# A computational survey of band gap and electron affinity in single layers that contain phosphorus

The table lists the band gap and electron affinity of 10 single layers that contain phosphorus, calculated at the LDA level with GPAW 26.7.0.

| crystal | band gap (eV) | electron affinity (eV) |
|---|---|---|
| MnSnP2Se5S | 0.5 | 4.5 |
| MnSnP2Se6 | 0.5 | 4.5 |
| MnSnP2Se4S2 | 0.5 | 4.5 |
| P | 0.6 | 4.5 |
| B3P2N | 0.8 | 3.8 |
| BP | 0.8 | 4.5 |
| ZrHfP2I2 | 0.8 | 4.0 |
| GaP | 1.3 | 4.3 |
| B2PN | 1.6 | 3.4 |
| AlP | 2.3 | 3.3 |

Crystals that contain selenium, 3 in number, show a mean band gap of 0.5 eV, whereas the others show a mean of 1.2 eV. In general, the band gap is smaller where the electron affinity is larger, although the relation is not strict. A counterexample is given by GaP and B3P2N. With an electron affinity of 4.3 eV, GaP exceeds B3P2N (3.8 eV) in this respect, but its band gap, 1.3 eV, is larger than the 0.8 eV found for B3P2N.